## Point defects in crystals that contain barium: gap between filled and empty levels, change in volume per atom and distance to the site's neighbours

For 7 point defects in crystals that contain barium, I ran PBEsol calculations in the unnamed code and collected the gap between filled and empty levels, change in volume per atom and distance to the site's neighbours in the table below.

```
crystal     crystal structure                      defect  gap between filled and empty levels (eV)  change in volume (%)  mean distance to neighbours (Å)
BaCaTi2O6                Amm2  Pb-doped, cell of 40 atoms                                       2.2                −0.377                           2.8188
Ba4Zr3O10              I4/mmm  Ca-doped, cell of 34 atoms                                       3.2                −1.664                           2.7545
BaZrO3       cubic perovskite                     16.7% P                                       0.0                11.277                           2.5970
BaAl2Se2S2               Cccm                      25% As                                       0.0                −0.021                           2.4525
Ba3In2O5F2             I4/mmm  Cd-doped, cell of 24 atoms                                       0.0                 0.443                           2.1399
BaMgF4                 Cmc2_1  Zn-doped, cell of 24 atoms                                       5.9                 0.530                           2.0389
BaNi2As2O8                R-3  Ir-doped, cell of 52 atoms                                       0.4                 0.478                           1.8668
```

Sorting by gap between filled and empty levels does not put the change in volume per atom in any recognizable order.